For 11 sheets that contain sulfur, we calculated the layer spacing and work function with LDA in SIESTA 5.4.2, and the results are listed in the table.

```
crystal                 form  layer spacing (Å)  work function (eV)
ReMoS4              3 layers             5.9496                 4.7
NbS2                4 layers             5.8988                 5.5
VS2                 4 layers             5.5036                 5.7
Nb2CS2              2 layers             8.4137                 5.7
TiSnSe3S            3 layers             5.8758                 5.9
TiS2                2 layers             5.4803                 5.9
NbWS4               2 layers             5.8181                 6.1
VMoS4               2 layers             5.8102                 6.3
TaS2      parallel, S over S             6.3841                 6.3
NbMoS4              2 layers             5.8780                 6.3
TiSnS4              2 layers             5.5075                 6.3
```

The layer spacing runs from 5.4803 Å for TiS2 up to 8.4137 Å for Nb2CS2. For this set of crystals, work function and layer spacing appear to be unrelated. The mean layer spacing is 6.5022 Å for the 4 crystals that contain niobium and 5.7873 Å for all the others.